The volume per atom, maximum zone-centre phonon frequency without LO shift and effective hole mass shown below were computed for 6 crystals of space group F-43m that contain oxygen using r2SCAN in the unnamed plane-wave code.

```
crystal,volume per atom (Å³),"max. phonon at Γ, no LO shift (cm⁻¹)",hole mass (mₑ)
SiGe6O8,16.07,868,3.4
SiPb6O8,20.10,828,2.2
BaCaHfTiO6,13.06,842,1.2
BaLiLuTeO6,12.17,765,1.1
BaLiScTeO6,12.04,768,1.0
BaHfTiSnO6,13.28,816,0.9
```

The largest volume per atom in the table belongs to SiPb6O8 (20.10 Å³), and the smallest to BaLiScTeO6 (12.04 Å³). In most cases, a crystal with a larger volume per atom than another also has a higher maximum zone-centre phonon frequency without LO shift. Not every pair follows this pattern. Although SiPb6O8 has a larger volume per atom than SiGe6O8, 20.10 Å³ versus 16.07 Å³, its maximum zone-centre phonon frequency without LO shift of 828 cm⁻¹ is lower than that of SiGe6O8, which is 868 cm⁻¹. It should be kept in mind that such calculations say nothing about whether every one of these crystals can be synthesised. Some are known only on paper.